Calculated mean nearest-neighbour distance, Fermi velocity, density of states near the Fermi level and density of crystals that contain aluminium

The following table holds results for 9 crystals that contain aluminium, namely their mean nearest-neighbour distance, Fermi velocity, density of states near the Fermi level and density. These were computed with r2SCAN in VASP.

```json
[
  {"crystal": "TiAlCoCu (Pmm2)", "mean nearest-neighbour distance (Å)": 2.4063, "mean Fermi velocity (×10⁵ m/s)": 3.306, "DOS within 0.2 eV of the Fermi level (states/eV per atom)": 0.713, "density (g/cm³)": 6.321},
  {"crystal": "TiAlCo (half-Heusler)", "mean nearest-neighbour distance (Å)": 2.5205, "mean Fermi velocity (×10⁵ m/s)": 3.442, "DOS within 0.2 eV of the Fermi level (states/eV per atom)": 1.049, "density (g/cm³)": 4.506},
  {"crystal": "TaAl2 (fluorite)", "mean nearest-neighbour distance (Å)": 2.6995, "mean Fermi velocity (×10⁵ m/s)": 3.822, "DOS within 0.2 eV of the Fermi level (states/eV per atom)": 0.950, "density (g/cm³)": 6.440},
  {"crystal": "NbAl2 (fluorite)", "mean nearest-neighbour distance (Å)": 2.6958, "mean Fermi velocity (×10⁵ m/s)": 4.148, "DOS within 0.2 eV of the Fermi level (states/eV per atom)": 0.983, "density (g/cm³)": 4.043},
  {"crystal": "Ta2AlC (R-3m)", "mean nearest-neighbour distance (Å)": 2.3541, "mean Fermi velocity (×10⁵ m/s)": 4.220, "DOS within 0.2 eV of the Fermi level (states/eV per atom)": 0.646, "density (g/cm³)": 11.403},
  {"crystal": "GaAlAs2 (P-3m1)", "mean nearest-neighbour distance (Å)": 2.6405, "mean Fermi velocity (×10⁵ m/s)": 6.957, "DOS within 0.2 eV of the Fermi level (states/eV per atom)": 0.323, "density (g/cm³)": 5.479},
  {"crystal": "Al2Pt (antifluorite)", "mean nearest-neighbour distance (Å)": 2.5552, "mean Fermi velocity (×10⁵ m/s)": 10.394, "DOS within 0.2 eV of the Fermi level (states/eV per atom)": 0.374, "density (g/cm³)": 8.051},
  {"crystal": "AlPbAsSe (P4/mmm)", "mean nearest-neighbour distance (Å)": 2.8575, "mean Fermi velocity (×10⁵ m/s)": 10.716, "DOS within 0.2 eV of the Fermi level (states/eV per atom)": 0.212, "density (g/cm³)": 6.742},
  {"crystal": "Li2AlAg (Heusler)", "mean nearest-neighbour distance (Å)": 2.6987, "mean Fermi velocity (×10⁵ m/s)": 11.080, "DOS within 0.2 eV of the Fermi level (states/eV per atom)": 0.287, "density (g/cm³)": 4.081}
]
```

Of the crystals in the table, TiAlCo has the highest density of states near the Fermi level, at 1.049 states/eV per atom, and AlPbAsSe has the lowest, at 0.212 states/eV per atom. Across most of the table, the crystals with a higher Fermi velocity are the ones with a lower density of states near the Fermi level.

One exception is NbAl2 compared with TiAlCoCu: its Fermi velocity is higher, 4.148 ×10⁵ m/s against 3.306 ×10⁵ m/s, but its density of states near the Fermi level of 0.983 states/eV per atom is higher than the 0.713 states/eV per atom of TiAlCoCu. For NbAl2 the Fermi velocity is 4.148 ×10⁵ m/s, and for Ta2AlC it is 4.220 ×10⁵ m/s, which is almost the same. The density of states near the Fermi level, on the other hand, is 0.983 states/eV per atom for NbAl2 and 0.646 states/eV per atom for Ta2AlC.